# Band gap and formation energy of crystals of space group P3m1 that contain selenium

For 13 crystals of space group P3m1 that contain selenium, band gap and formation energy were calculated with PBEsol, using VASP. Mean atomic mass is fixed by the formula, so it is not a result of these calculations.

```
crystal	band gap (eV)	formation energy (eV/atom)	mean atomic mass (u)
ReWTeSe9	0.000	0.1450	100.7
Hg6SeS5	0.000	-0.1733	120.2
Zr2HfPb3Se9	0.000	-0.8208	112.9
CdHgSeO	0.000	-0.4194	102.0
GaCuSeO	0.000	-0.6051	57.1
Pd4TeSe7	0.000	-0.3363	92.2
Hg2Pb2SeS3	0.219	-0.2357	123.8
Zn5HgTe4Se2	0.289	-0.3992	99.7
Be2Cd4Te3Se3	0.297	-0.3875	90.6
Mg5Hg3SeS7	0.612	-0.9233	64.2
Ca4SbAsSe	1.108	-1.1949	62.3
Mg6Te2Se3S	1.504	-1.0916	55.8
Mg3Cd3Se2S4	1.636	-0.9551	58.0
```

A lower formation energy is mostly found in crystals whose band gap is larger. Compare Be2Cd4Te3Se3 and Zr2HfPb3Se9: the band gap is larger for Be2Cd4Te3Se3 (0.297 eV, against 0.000 eV), but the formation energy is higher (-0.3875 eV/atom, against -0.8208 eV/atom).

Hg2Pb2SeS3 is also an exception. Its band gap is larger than that of CdHgSeO (0.219 eV against 0.000 eV), yet its formation energy is higher (-0.2357 eV/atom against -0.4194 eV/atom). 3 crystals here contain magnesium. Their band gap averages 1.251 eV, against 0.191 eV for the others.

Band gaps from PBEsol are usually smaller than measured ones.